Calculated mean nearest-neighbour distance, Fermi velocity and density of states near the Fermi level of crystals of space group P-3m1

For 10 crystals of space group P-3m1, the table gives the mean nearest-neighbour distance, Fermi velocity and density of states near the Fermi level, as calculated with r2SCAN in VASP. The column of mean atomic mass is derived from the formula alone.

| crystal | mean atomic mass (u) | mean nearest-neighbour distance (Å) | mean Fermi velocity (×10⁵ m/s) | DOS within 0.2 eV of the Fermi level (states/eV per atom) |
|---|---|---|---|---|
| AlAuTe2 | 119.8 | 2.88 | 6.19 | 0.33 |
| FePdTe2 | 104.4 | 2.77 | 5.25 | 0.61 |
| GaAuSe2 | 106.2 | 2.70 | 5.30 | 0.33 |
| IrRu | 146.6 | 2.64 | 5.38 | 0.85 |
| TaV | 115.9 | 2.63 | 2.49 | 1.48 |
| ZnNiSn2 | 90.4 | 2.57 | 9.10 | 0.38 |
| Cu2Ag | 78.3 | 2.57 | 11.72 | 0.28 |
| AlBAs2 | 46.9 | 2.42 | 9.35 | 0.33 |
| TaNbN2 | 75.5 | 2.22 | 4.37 | 0.26 |
| CrMoC2 | 43.0 | 2.10 | 3.01 | 0.43 |

Of all entries, AlAuTe2 has the largest mean nearest-neighbour distance and CrMoC2 the smallest: 2.88 Å and 2.10 Å. The mean atomic mass tends to be higher where the mean nearest-neighbour distance is larger. FePdTe2 and IrRu go against this. FePdTe2 has the larger mean nearest-neighbour distance (2.77 Å against 2.64 Å), yet its mean atomic mass is lower: 104.4 u against 146.6 u.